**Maximum atomic spin moment, gap between filled and empty levels and substitution energy of germanium-doped crystals that contain oxygen**

The table lists maximum atomic spin moment, gap between filled and empty levels and substitution energy for 14 germanium-doped crystals that contain oxygen. We compute every value with PBE, running VASP 6.6.1.

```json
[
  {"crystal": "BiFeO3", "crystal structure": "R3c", "defect": "Ge-doped, cell of 30 atoms", "max. spin moment of an atom (μB)": 3.936, "gap between filled and empty levels (eV)": 0.000, "substitution energy (eV)": 0.59},
  {"crystal": "TiFeO3", "crystal structure": "R3c", "defect": "Ge-doped, cell of 40 atoms", "max. spin moment of an atom (μB)": 3.491, "gap between filled and empty levels (eV)": 0.058, "substitution energy (eV)": 0.84},
  {"crystal": "Li2NbMn3O8", "crystal structure": "C2/m", "defect": "Ge-doped, cell of 28 atoms", "max. spin moment of an atom (μB)": 3.896, "gap between filled and empty levels (eV)": 0.000, "substitution energy (eV)": 0.99},
  {"crystal": "LuAl2BiO6", "crystal structure": "R3", "defect": "Ge-doped, cell of 40 atoms", "max. spin moment of an atom (μB)": 0.286, "gap between filled and empty levels (eV)": 0.401, "substitution energy (eV)": 1.01},
  {"crystal": "ScInO3", "crystal structure": "R32", "defect": "Ge-doped, cell of 40 atoms", "max. spin moment of an atom (μB)": 0.275, "gap between filled and empty levels (eV)": 0.000, "substitution energy (eV)": 1.51},
  {"crystal": "BaLaGaO4", "crystal structure": "P2_12_12_1", "defect": "Ge-doped, cell of 28 atoms", "max. spin moment of an atom (μB)": 0.224, "gap between filled and empty levels (eV)": 0.295, "substitution energy (eV)": 1.75},
  {"crystal": "K2BiSbO6", "crystal structure": "R3", "defect": "Ge-doped, cell of 40 atoms", "max. spin moment of an atom (μB)": 0.132, "gap between filled and empty levels (eV)": 0.000, "substitution energy (eV)": 1.90},
  {"crystal": "Sc2AlGaO6", "crystal structure": "R3", "defect": "Ge-doped, cell of 40 atoms", "max. spin moment of an atom (μB)": 0.302, "gap between filled and empty levels (eV)": 0.097, "substitution energy (eV)": 2.33},
  {"crystal": "La2AlGaO6", "crystal structure": "R-3", "defect": "Ge-doped, cell of 40 atoms", "max. spin moment of an atom (μB)": 0.343, "gap between filled and empty levels (eV)": 0.108, "substitution energy (eV)": 2.70},
  {"crystal": "Al3GaO6", "crystal structure": "R-3", "defect": "Ge-doped, cell of 40 atoms", "max. spin moment of an atom (μB)": 0.332, "gap between filled and empty levels (eV)": 0.018, "substitution energy (eV)": 2.75},
  {"crystal": "NaMgBO3", "crystal structure": "C2/c", "defect": "Ge-doped, cell of 36 atoms", "max. spin moment of an atom (μB)": 0.309, "gap between filled and empty levels (eV)": 0.668, "substitution energy (eV)": 4.62},
  {"crystal": "GaPO4", "crystal structure": "I-4", "defect": "Ge-doped, cell of 30 atoms", "max. spin moment of an atom (μB)": 0.173, "gap between filled and empty levels (eV)": 0.000, "substitution energy (eV)": 5.18},
  {"crystal": "AlBO3", "crystal structure": "R-3c", "defect": "Ge-doped, cell of 40 atoms", "max. spin moment of an atom (μB)": 0.372, "gap between filled and empty levels (eV)": 0.533, "substitution energy (eV)": 5.85},
  {"crystal": "Ba3SrNb2O9", "crystal structure": "P-3m1", "defect": "Ge-doped, cell of 30 atoms", "max. spin moment of an atom (μB)": 0.191, "gap between filled and empty levels (eV)": 0.000, "substitution energy (eV)": 6.15}
]
```

We find no clear link between gap between filled and empty levels and substitution energy across this table.

These are neutral defects, and the energies assume atoms are exchanged with the pure elements.